For 9 crystals that contain zirconium, the table reports the mean nearest-neighbour distance and transverse speed of sound. These are calculated values: SevenNet was used with SevenNet-0 throughout.

| crystal | mean nearest-neighbour distance (Å) | transverse speed of sound (km/s) |
|---|---|---|
| YZrHf2 (Pmm2) | 3.1978 | 1.056 |
| ZrSn3TeS7 (R3m) | 2.6148 | 1.772 |
| ZrHfMn4 (P6_3mc) | 2.5833 | 1.533 |
| ZrCoAs (half-Heusler) | 2.5420 | 2.253 |
| Ca6ZrO8 (Fm-3m) | 2.2835 | 4.156 |
| Ba3ZrSn2O9 (P4/mmm) | 2.2689 | 3.576 |
| Ba2ZrNbO6 (P4/mmm) | 2.2584 | 3.481 |
| Mg3Zr2O7 (Cmc2_1) | 2.0411 | 4.006 |
| ZrHfGe2O8 (Cm) | 1.8565 | 2.661 |

The highest transverse speed of sound in the table belongs to Ca6ZrO8, at 4.156 km/s. The lowest belongs to YZrHf2, at 1.056 km/s. In most cases, a crystal whose transverse speed of sound is higher has a mean nearest-neighbour distance that is smaller, although there are exceptions. Ca6ZrO8 and ZrHfGe2O8 go against this tendency. The transverse speed of sound of Ca6ZrO8 (4.156 km/s) is higher than that of ZrHfGe2O8 (2.661 km/s), yet its mean nearest-neighbour distance (2.2835 Å) is larger than the mean nearest-neighbour distance of ZrHfGe2O8 (1.8565 Å). Among the crystals, 5 contain oxygen. Their mean transverse speed of sound is 3.576 km/s, compared with 1.653 km/s for the others. The calculations say nothing about whether all of these crystals can be made, and a few of them exist only on paper.